# Crystals of two elements and their elastic constant C11, mean nearest-neighbour distance and minimum direct gap

The table below lists the elastic constant C11, mean nearest-neighbour distance and minimum direct gap of 6 crystals of two elements, calculated with PBE in VASP.

| crystal | structure | C11 (GPa) | mean nearest-neighbour distance (Å) | minimum direct gap (eV) |
|---|---|---|---|---|
| RbCl | CsCl type | 39.51 | 3.464 | 4.9 |
| RbF | rock salt | 50.14 | 2.871 | 5.5 |
| AgI | zinc blende | 31.10 | 2.868 | 1.3 |
| HfO2 | P4_2/mnm | 269.08 | 2.095 | 3.9 |
| Sn3N4 | I-43d | 107.58 | 2.076 | 0.2 |
| HfO2 | P4_2/nmc | 364.89 | 2.064 | 4.8 |

Across the table, elastic constant C11 and mean nearest-neighbour distance tend to move in opposite directions: where the elastic constant C11 is higher, the mean nearest-neighbour distance is mostly smaller. Compared with AgI, RbCl has the higher elastic constant C11 (39.51 GPa against 31.10 GPa), but its mean nearest-neighbour distance, 3.464 Å, is larger than the 2.868 Å of AgI. At 364.89 GPa, the elastic constant C11 of HfO2 (P4_2/nmc) is the highest in the table, while AgI has the lowest, 31.10 GPa.